## Crystals that contain tungsten: density, formation energy and volume per atom

For 13 crystals that contain tungsten, the density, formation energy and volume per atom were calculated with PBE+D3(BJ), using GPAW. The results are collected in the table that follows. The mean atomic mass in the table is not a result of the calculations. It follows directly from the chemical formula.

```
crystal    structure  density (g/cm³)  mean atomic mass (u)  formation energy (eV/atom)  volume per atom (Å³)
Cu2WSe2S2       Cmm2            5.717                  76.1                     -0.3378                22.114
TaWMo2S8       P-6m2            6.372                  67.8                     -1.0343                17.660
WSnTeS3         P3m1            6.928                  87.7                     -0.3398                21.027
WMo2Se3S3         Cm            7.052                  78.8                     -0.8257                18.546
TiW3Se2S6       P3m1            7.250                  79.1                     -0.9341                18.125
TaW3S8         P-6m2            7.723                  82.4                     -1.0084                17.719
HfWSe2S2          Pm            8.009                  97.4                     -0.9334                20.194
NbW3Se4S4      P-6m2            8.011                  90.7                     -0.8042                18.802
TiW3Se6S2       P3m1            8.112                  94.8                     -0.7473                19.401
TaW3Te2S6      P-6m2            8.504                  98.3                     -0.7544                19.203
TaW2MoSe8       P3m1            8.773                 106.4                     -0.6456                20.133
TaW3Se6S2         Pm            9.033                 105.9                     -0.7039                19.461
W3MoTe7S          Pm            9.233                 131.1                     -0.1802                23.572
```

Broadly speaking, volume per atom and formation energy increase together in this table. The trend fails for HfWSe2S2 against TiW3Se6S2: HfWSe2S2 leads in volume per atom (20.194 Å³ against 19.401 Å³), but its formation energy is lower (-0.9334 eV/atom against -0.7473 eV/atom).